Formation energy, density and mean nearest-neighbour distance across a set of crystals that contain mercury

Using VASP with PBEsol, the formation energy, density and mean nearest-neighbour distance were calculated for 14 crystals that contain mercury. The table below shows what came out. The mean atomic mass is not a result of the calculations. It follows directly from the chemical formula.

| crystal | mean atomic mass (u) | formation energy (eV/atom) | density (g/cm³) | mean nearest-neighbour distance (Å) |
|---|---|---|---|---|
| Cs2InHgBr6 (P4/mmm) | 106.1 | -1.2656 | 5.053 | 2.968 |
| BaHg2As2 (I4/mmm) | 137.7 | -0.4331 | 8.933 | 2.906 |
| HgSn2PbTe3Se (Amm2) | 138.4 | -0.2673 | 7.590 | 2.882 |
| ZnCdHg4Te6 (Cm) | 145.5 | -0.2200 | 7.249 | 2.740 |
| Hg5TeSe4 (Imm2) | 144.6 | -0.1840 | 7.991 | 2.672 |
| ZnHg5Te3Se3 (Cm) | 140.7 | -0.2013 | 7.632 | 2.653 |
| Hg6TeSe2S3 (Cm) | 132.1 | -0.1593 | 7.810 | 2.592 |
| Zn3CdHg2Te3Se3 (P31m) | 110.8 | -0.3294 | 6.516 | 2.591 |
| Ni2HgSn (P-6m2) | 109.2 | -0.1408 | 10.764 | 2.589 |
| Hg3Se2S (Imm2) | 132.0 | -0.1887 | 7.881 | 2.587 |
| ZnHg3Se4 (P3m1) | 122.9 | -0.2861 | 7.466 | 2.581 |
| CaHfCu7Hg3 (Pm) | 105.4 | -0.0308 | 10.753 | 2.551 |
| Ag2HgSnSe2S2 (Amm2) | 94.6 | -0.2159 | 6.145 | 2.506 |
| Cu4Hg2GeSnO8 (Amm2) | 60.9 | -0.7596 | 7.686 | 1.926 |

The crystal with the largest mean nearest-neighbour distance is Cs2InHgBr6 (2.968 Å), and the one with the smallest mean nearest-neighbour distance is Cu4Hg2GeSnO8 (1.926 Å). There is a tendency in the table: where the mean nearest-neighbour distance is larger, the mean atomic mass is usually higher as well. It is a tendency, not a strict law, so some crystals may not follow it. One exception is given by Cs2InHgBr6 and ZnHg5Te3Se3, with values of mean nearest-neighbour distance of 2.968 Å and 2.653 Å and values of mean atomic mass of 106.1 u and 140.7 u. Here the crystal with the larger mean nearest-neighbour distance, Cs2InHgBr6, has the lower mean atomic mass. Let us look at one more case that does not follow the pattern. For BaHg2As2 the mean nearest-neighbour distance is 2.906 Å and for Hg5TeSe4 it is 2.672 Å, so BaHg2As2 has the larger mean nearest-neighbour distance. Even so, its mean atomic mass of 137.7 u is lower than the value of 144.6 u for Hg5TeSe4.